Crystals that contain chlorine: calculated volume per atom, maximum zone-centre phonon frequency without LO shift and formation energy

The table lists the volume per atom, maximum zone-centre phonon frequency without LO shift and formation energy of 10 crystals that contain chlorine, calculated with PET-MAD-S 1.6 in UPET 0.3.1. Not all of these crystals need be possible to make. Calculations like these do not decide that, and some exist only on paper.

```
crystal     structure  volume per atom (Å³)  max. phonon at Γ, no LO shift (cm⁻¹)  formation energy (eV/atom)
Cs3Tl2Cl5      P4/mmm                32.444                                 168.4                       -1.83
Ag2ICl           P3m1                31.053                                 182.3                       -0.50
KSr2AsCl2       P-6m2                31.701                                 206.5                       -1.97
LiCuCl2        P4/mmm                16.529                                 227.3                       -1.25
CsRbYTlCl6      F-43m                36.372                                 286.7                       -2.23
Cs2TiWCl6       P-3m1                26.637                                 289.5                       -1.53
Na2TiCl6        Fm-3m                24.503                                 344.0                       -1.88
ScCu2N2Cl       P-6m2                12.768                                 410.1                       -0.44
K2HgCl2F2      I4/mmm                27.386                                 418.1                       -1.93
Al7CCl12          R-3                21.339                                 535.8                       -1.06
```

Of the crystals listed, CsRbYTlCl6 has the largest volume per atom (36.372 Å³) and ScCu2N2Cl the smallest (12.768 Å³). There is a broad tendency for the formation energy to fall as the volume per atom rises, with some exceptions. Compare Ag2ICl and Na2TiCl6: the volume per atom is larger for Ag2ICl (31.053 Å³ as opposed to 24.503 Å³), yet the formation energy of Ag2ICl is higher, at -0.50 eV/atom against -1.88 eV/atom. The same departure is seen for Cs3Tl2Cl5 relative to K2HgCl2F2, where Cs3Tl2Cl5 has the larger volume per atom (32.444 Å³ against 27.386 Å³) and yet a formation energy that is higher (-1.83 eV/atom versus -1.93 eV/atom).